Crystals of space group P-3m1 and their calculated Fermi velocity and density of states at the Fermi level

The entries in the table are the Fermi velocity and density of states at the Fermi level of 7 crystals of space group P-3m1, computed with r2SCAN in VASP 6.6.1. The atomic positions and cell shapes had already been relaxed with PBE before the present calculations.

| crystal | mean Fermi velocity (×10⁵ m/s) | DOS at the Fermi level (states/eV per atom) |
|---|---|---|
| HfRuN2 | 2.0 | 0.5 |
| HfTiN2 | 4.4 | 0.4 |
| HfVN2 | 3.9 | 0.4 |
| HfMoN2 | 4.1 | 0.2 |
| CrWSb2 | 3.4 | 0.7 |
| VWSb2 | 2.4 | 1.1 |
| HfWN2 | 4.3 | 0.2 |

The 3 crystals that contain tungsten have a mean density of states at the Fermi level of 0.7 states/eV per atom, compared with 0.4 states/eV per atom for the rest. On the whole, the density of states at the Fermi level is lower where the Fermi velocity is higher. An exception is found in HfTiN2 and HfMoN2, where the crystal with the higher Fermi velocity, HfTiN2 (4.4 ×10⁵ m/s against 4.1 ×10⁵ m/s), has the higher density of states at the Fermi level, 0.4 states/eV per atom against 0.2 states/eV per atom.